### Computed shear modulus, density and bulk modulus for crystals of space group P-4m2 that contain germanium

The table lists the shear modulus, density and bulk modulus of 8 crystals of space group P-4m2 that contain germanium, which we calculate with SevenNet-0 in SevenNet.

\begin{tabular}{lrrr}
\hline
crystal & shear modulus (GPa) & density (g/cm³) & bulk modulus (GPa) \\
\hline
Ti2NiPtGe2 & 25 & 8.2 & 130 \\
Zr2Hf2SiGe3O16 & 82 & 6.1 & 195 \\
Zr2Hf2Si3GeO16 & 90 & 5.8 & 204 \\
SiGeSnPb & 13 & 5.8 & 51 \\
ZnGeAs2 & 18 & 5.1 & 58 \\
SiGe3 & 24 & 4.5 & 59 \\
Si3Ge & 41 & 3.1 & 82 \\
Si7Ge & 45 & 2.7 & 88 \\
\hline
\end{tabular}

- Crystals with a higher shear modulus tend to have a higher bulk modulus as well, although the trend is not strict.
- Compared with Ti2NiPtGe2, Si3Ge has a higher shear modulus (41 GPa against 25 GPa) but a lower bulk modulus (82 GPa against 130 GPa), contrary to the trend.
- Of all crystals listed, Zr2Hf2Si3GeO16 shows the highest bulk modulus, at 204 GPa, while SiGeSnPb shows the lowest, at 51 GPa.